**Results for crystals that contain titanium: volume per atom and density**

I've put the volume per atom and density of 13 crystals that contain titanium into the table below. The figures come from LAK calculations run in VASP.

| crystal | volume per atom (Å³) | density (g/cm³) |
|---|---|---|
| HfTi4CrN6 (P3m1) | 10.1 | 6.959 |
| ZrTi6N7 (R-3m) | 10.2 | 5.565 |
| MgTiO3 (R-3) | 10.4 | 3.841 |
| Mg3Ti2ZnSi2O12 (P1) | 11.2 | 3.588 |
| TiBiO3 (cubic perovskite) | 12.7 | 7.981 |
| TiNiSi2 (P4/mmm) | 12.8 | 5.259 |
| BaTiO3 (R3m) | 13.5 | 5.727 |
| Ti4AlGaC2 (P-6m2) | 14.1 | 4.601 |
| TiTa3Si8 (C222) | 14.6 | 7.734 |
| TiSi (Cmmm) | 14.7 | 4.284 |
| TiNbIr6 (P-6m2) | 15.0 | 17.870 |
| TiInF4 (P-43m) | 22.1 | 2.993 |
| TiGe (zinc blende) | 26.3 | 3.808 |

The volume per atom ranges from 10.1 Å³ for HfTi4CrN6 up to 26.3 Å³ for TiGe. I can't see any clear relation between density and volume per atom in this table. For reference, the density is simply the average atomic mass over the volume per atom. If you take the mass in u and the volume in Å³, a factor of 1.6605 converts the result to g/cm³.